The table below gives the formation energy, minimum optical phonon frequency and Debye temperature of 12 crystals that contain vanadium, calculated with PET-OMat-S in UPET 0.3.1. The mean atomic mass follows from the formula of each crystal and was not calculated.

| crystal | structure | formation energy (eV/atom) | min. optical phonon at Γ (cm⁻¹) | mean atomic mass (u) | elastic Debye temperature (K) |
|---|---|---|---|---|---|
| ScVB2 | P2_1/m | -0.5230 | 185 | 29 | 825.99 |
| ZrVN2 | Pmm2 | -1.1738 | 222 | 43 | 738.90 |
| TiVSi4 | P2/c | -0.5165 | 132 | 35 | 720.70 |
| TaVN2 | Pmm2 | -1.1725 | 240 | 65 | 694.30 |
| Ti3VW2N6 | Amm2 | -1.1010 | 136 | 54 | 643.88 |
| Ta4VC5 | R-3m | -0.5912 | 81 | 83 | 565.02 |
| TaVCN | P-6 | -0.5832 | 136 | 64 | 546.79 |
| TiVMnCo | P4mm | -0.3012 | 153 | 53 | 477.94 |
| LaVBN | P4/nmm | -0.8176 | 103 | 54 | 464.05 |
| VCo4Ge | Pmc2_1 | -0.1535 | 71 | 60 | 440.40 |
| Nb3V3Ru2 | R3m | -0.1800 | 134 | 79 | 389.86 |
| Ti2TaVSi4 | Pmm2 | -0.3824 | 39 | 55 | 347.53 |

A higher Debye temperature usually goes with a higher minimum optical phonon frequency in this table. This is a tendency, and it has exceptions. TiVSi4 and TiVMnCo run against this: TiVSi4 has the higher Debye temperature (720.70 K against 477.94 K), yet its minimum optical phonon frequency is lower (132 cm⁻¹ against 153 cm⁻¹). The highest Debye temperature in the table belongs to ScVB2, at 825.99 K, and the lowest to Ti2TaVSi4, at 347.53 K.